Poisson's ratio, volume per atom and elastic constant C33 of crystals that contain cobalt

The table lists the Poisson's ratio, volume per atom and elastic constant C33 of 9 crystals that contain cobalt, calculated with PET-OMat-S in UPET.

| crystal | structure | Poisson's ratio | volume per atom (Å³) | C33 (GPa) |
|---|---|---|---|---|
| MnFe2Co | R3m | 0.15 | 10.4 | 397 |
| Co3Ni3Ru | R3m | 0.27 | 11.4 | 363 |
| ZrCoRuSi2 | I-4m2 | 0.29 | 14.7 | 297 |
| AlCo2Ge2 | P-3m1 | 0.30 | 13.7 | 327 |
| In3CoCu | P3m1 | 0.30 | 18.7 | 177 |
| Al3Co | P6_3/mmc | 0.31 | 14.1 | 242 |
| Al2Co2Cu | R3m | 0.31 | 12.8 | 248 |
| Li6CoPb2 | P-62m | 0.31 | 18.7 | 148 |
| TiAlCoPt | P4mm | 0.36 | 14.1 | 180 |

Crystals with a higher elastic constant C33 mostly have a lower Poisson's ratio. The trend fails for Al2Co2Cu against In3CoCu: Al2Co2Cu leads in elastic constant C33 (248 GPa against 177 GPa), but its Poisson's ratio is higher (0.31 against 0.30). Averaged over the 4 crystals that contain aluminium, the Poisson's ratio is 0.32. The other crystals average 0.26. TiAlCoPt tops the table in Poisson's ratio with 0.36. MnFe2Co sits at the bottom with 0.15.